Calculated density of states near the Fermi level, distance to the site's neighbours and change in volume per atom of point defects in crystals that contain rhodium

This table summarises the density of states near the Fermi level, distance to the site's neighbours and change in volume per atom of 8 point defects in crystals that contain rhodium. Each value comes from a PBE calculation run in the unnamed plane-wave code.

```
crystal      crystal structure                                              defect  DOS within 0.4 eV of the Fermi level (states/eV per atom)  mean distance to neighbours (Å)  change in volume (%)
RhRu3                    P-6m2  16.7% Au, −0.5% biaxial strain in the (0001) plane                                                        1.1                             2.81                  3.13
LiRh2Si2                P4/mbm                          In-doped, cell of 30 atoms                                                        0.3                             2.73                  2.56
RhRu5                     Pmm2                                              25% Ag                                                        1.0                             2.73                  0.93
CoRh                      R-3m                          Ag-doped, cell of 32 atoms                                                        1.4                             2.68                  0.86
CaRh2              cubic Laves                          Ni-doped, cell of 24 atoms                                                        1.0                             2.63                 -0.87
Co2NiRh                   Pmm2                                            12.5% Ru                                                        1.2                             2.59                  1.84
Al6CoRh3Ru2               Pmmm                                            8.33% Fe                                                        0.4                             2.58                 -0.30
Al5Rh2                P6_3/mmc                          Ir-doped, cell of 28 atoms                                                        0.2                             2.54                  0.39
```

The largest change in volume per atom in the table belongs to RhRu3 with 16.7% Au, at 3.13 %, and the smallest to Ni-doped CaRh2, at -0.87 %. The change in volume per atom and the distance to the site's neighbours broadly move together: crystals with a larger change in volume per atom mostly show a larger distance to the site's neighbours. Co2NiRh with 12.5% Ru and Ag-doped CoRh go against this tendency. Co2NiRh with 12.5% Ru has the larger change in volume per atom (1.84 % against 0.86 %), yet its distance to the site's neighbours is smaller (2.59 Å against 2.68 Å).